Computed mean nearest-neighbour distance, density and density of states near the Fermi level of crystals of space group P-3m1 that contain boron

Below are the mean nearest-neighbour distance, density and density of states near the Fermi level of 6 crystals of space group P-3m1 that contain boron. All values come from PBE calculations run in Quantum ESPRESSO.

```
crystal    mean nearest-neighbour distance (Å)  density (g/cm³)  DOS within 0.2 eV of the Fermi level (states/eV per atom)
Nb4BTe2C                                  2.43             8.06                                                       0.49
Mo4BP2C                                   2.26             7.61                                                       0.68
Zr4Mo2BN                                  2.48             7.34                                                       0.88
Nb4BCS2                                   2.33             6.80                                                       0.42
LiAuSi2B2                                 2.24             5.82                                                       0.16
LiCuSi2B2                                 2.21             3.30                                                       0.16
```

- At 2.48 Å, the mean nearest-neighbour distance of Zr4Mo2BN is the largest in the set. The mean nearest-neighbour distance of LiCuSi2B2, 2.21 Å, is the smallest.
- The mean nearest-neighbour distance mostly increases along with the density of states near the Fermi level, with some exceptions.
- The tendency does not hold for Mo4BP2C and Nb4BTe2C. Although Mo4BP2C has a higher density of states near the Fermi level (0.68 states/eV per atom against 0.49 states/eV per atom), its mean nearest-neighbour distance is smaller (2.26 Å against 2.43 Å).

Calculations of this kind do not show whether all of these crystals can be made. Some of them exist only on paper.